# Films with (001) faces: surface energy and mean nearest-neighbour distance

Here are the surface energy and mean nearest-neighbour distance for 10 films with (001) faces. All values were calculated with LDA, using VASP 6.6.1.

```
crystal,crystal structure,film,surface energy (J/m²),mean nearest-neighbour distance (Å)
TaNO(001),P2_1/c,5.1 Å,1.97,1.9317
TiN(001),rock salt,4.2 Å,1.77,2.0228
NbC(001),rock salt,13.3 Å,1.76,2.1599
RuP4(001),P-1,11.6 Å,1.84,2.2070
Ba2IrO4(001),I4/mmm,6.5 Å,0.59,2.2140
Co2NiSi6(001),Immm,5.6 Å,2.03,2.2677
Co3Cu2(001),Immm,18.2 Å,3.29,2.3696
NiCu(001),C2/m,16.8 Å,2.39,2.4088
W(001),bcc,7.9 Å,4.44,2.6470
CdSb(001),Pbca,12.7 Å,0.41,2.7532
```

W(001) has the highest surface energy in the table, 4.44 J/m², and CdSb(001) the lowest, 0.41 J/m². The surface energy does not follow the mean nearest-neighbour distance in any obvious pattern here.